**Table of maximum shift of a host atom, outward shift of the neighbours and density of states near the Fermi level for arsenic vacancies**

This entry covers 19 arsenic vacancies. Their maximum shift of a host atom, outward shift of the neighbours and density of states near the Fermi level come from r2SCAN calculations run in VASP.

```
crystal    crystal structure                                                defect  max. shift of a host atom (Å)  mean outward shift of neighbours (Å)  DOS within 0.4 eV of the Fermi level (states/eV per atom)
Ti4As3                 I-43d                          As vacancy, cell of 27 atoms                            0.1                                 0.079                                                       0.70
CaCo2As2              I4/mmm                          As vacancy, cell of 24 atoms                            0.2                                −0.184                                                       0.54
NiAs               NiAs type                          As vacancy, cell of 31 atoms                            0.1                                 0.139                                                       0.54
Mo5As4                  I4/m                          As vacancy, cell of 26 atoms                            0.1                                 0.025                                                       0.53
Pd2As                  P-62m            As vacancy (site 2 of 2), cell of 26 atoms                            0.2                                −0.075                                                       0.41
SnAs               rock salt                          As vacancy, cell of 31 atoms                            0.0                                 0.044                                                       0.39
Nb2AsC              P6_3/mmc                          As vacancy, cell of 31 atoms                            0.0                                 0.027                                                       0.38
Ag3As               P6_3/mmc                          As vacancy, cell of 23 atoms                            0.1                                −0.049                                                       0.29
ScAs               rock salt                          As vacancy, cell of 31 atoms                            0.1                                 0.056                                                       0.22
ZrAs2                   Pnma            As vacancy (8-fold site), cell of 23 atoms                            0.2                                −0.062                                                       0.21
LaOs4As12               Im-3                          As vacancy, cell of 33 atoms                            0.2                                 0.137                                                       0.17
AlBSbAs                  R3m                          As vacancy, cell of 27 atoms                            2.6                                −0.664                                                       0.15
In3AsPN                 P3m1                          As vacancy, cell of 23 atoms                            0.3                                −0.177                                                       0.14
Sb2AsS2                 C2/m                          As vacancy, cell of 29 atoms                            1.0                                −0.067                                                       0.13
AlGaAsN                 P3m1  As vacancy (next to 3 Al and 1 Ga), cell of 31 atoms                            0.6                                −0.082                                                       0.12
Ga2AsN                   R3m                          As vacancy, cell of 27 atoms                            0.5                                −0.205                                                       0.10
GaInAsN                 P3m1                          As vacancy, cell of 35 atoms                            0.3                                −0.137                                                       0.09
Ga3BAs4                 P3m1            As vacancy (site 3 of 4), cell of 31 atoms                            0.4                                 0.379                                                       0.09
B4AsN3                  Pmm2                          As vacancy, cell of 31 atoms                            0.5                                −0.135                                                       0.08
```

Looking at the density of states near the Fermi level, the As vacancy in B4AsN3 is at the low end of the table with 0.08 states/eV per atom and the As vacancy in Ti4As3 at the high end with 0.70 states/eV per atom. A higher density of states near the Fermi level tends to come with a smaller maximum shift of a host atom in this table. The As vacancy in AlBSbAs and the As vacancy in GaInAsN go against this: the As vacancy in AlBSbAs has a density of states near the Fermi level of 0.15 states/eV per atom and the As vacancy in GaInAsN one of 0.09 states/eV per atom, but the maximum shift of a host atom is 2.6 Å for the As vacancy in AlBSbAs and 0.3 Å for the As vacancy in GaInAsN, so that of the As vacancy in AlBSbAs is larger. The same break in the trend shows up for the As vacancy in CaCo2As2 and the As vacancy in Nb2AsC. Although the As vacancy in CaCo2As2 has the higher density of states near the Fermi level of the two (0.54 states/eV per atom versus 0.38 states/eV per atom), its maximum shift of a host atom (0.2 Å) is larger than that of the As vacancy in Nb2AsC (0.0 Å). The 5 crystals that contain nitrogen have a mean density of states near the Fermi level of 0.11 states/eV per atom, the others one of 0.34 states/eV per atom.